This table gives the volume per atom, Debye temperature and longitudinal speed of sound of 8 elemental crystals. All values were calculated with revTPSS using VASP 6.6.1.

```
crystal	structure	volume per atom (Å³)	elastic Debye temperature (K)	longitudinal speed of sound (km/s)
C	diamond	5.645	2214	17.921
Ni	fcc	10.359	532	6.483
Fe	bcc	10.950	513	6.499
Cu	fcc	11.197	397	5.325
Pd	fcc	14.579	293	4.816
Mo	bcc	15.559	481	6.681
Si	diamond	20.103	627	8.729
Sn	diamond	35.063	192	3.507
```

There is a general tendency for the longitudinal speed of sound to be higher when the Debye temperature is higher. The tendency does not hold for Ni and Mo. The Debye temperature of Ni is higher (532 K, against 481 K for Mo). Its longitudinal speed of sound is lower (6.483 km/s, against 6.681 km/s). I obtain the highest Debye temperature for C, with 2214 K, and the lowest for Sn, with 192 K. I find a mean Debye temperature of 1011 K for the 3 crystals that have the diamond structure, and 443 K for the rest.